# Point defects in crystals that contain fluorine and their gap between filled and empty levels and maximum atomic spin moment

This covers 10 point defects in crystals that contain fluorine. For each one the table gives gap between filled and empty levels and maximum atomic spin moment, calculated with PBE in CP2K 2026.2. All crystal structures come from an earlier relaxation with PBEsol.

```
crystal     crystal structure                                            defect  gap between filled and empty levels (eV)  max. spin moment of an atom (μB)
ZrMnF6                  Fm-3m                        In-doped, cell of 32 atoms                                     0.000                               4.9
KMnF3        cubic perovskite                        Cs-doped, cell of 40 atoms                                     2.795                               4.8
Fe2TeSO8F2                 C2                        Mg-doped, cell of 28 atoms                                     0.576                               4.1
CrF2                   P2_1/c  6.25% O, −1.2% biaxial strain in the (100) plane                                     0.142                               4.0
CaF2                 fluorite                  O interstitial, cell of 49 atoms                                     1.251                               1.6
Rb2NiF6                 Fm-3m                                           16.7% O                                     0.000                               0.9
Cs2PtF6                 Fm-3m                                           4.17% O                                     0.000                               0.7
Tl2SiF6                 Fm-3m                      Tl vacancy, cell of 35 atoms                                     0.017                               0.6
RbKAl2F8                 Cmmm                  F interstitial, cell of 25 atoms                                     1.190                               0.6
PbF2                     Immm  12.5% O, +1.6% biaxial strain in the (110) plane                                     0.455                               0.4
```

There is no clear trend between maximum atomic spin moment and gap between filled and empty levels in these crystals. The maximum atomic spin moment ranges from 0.4 μB for PbF2 with 12.5% O to 4.9 μB for In-doped ZrMnF6.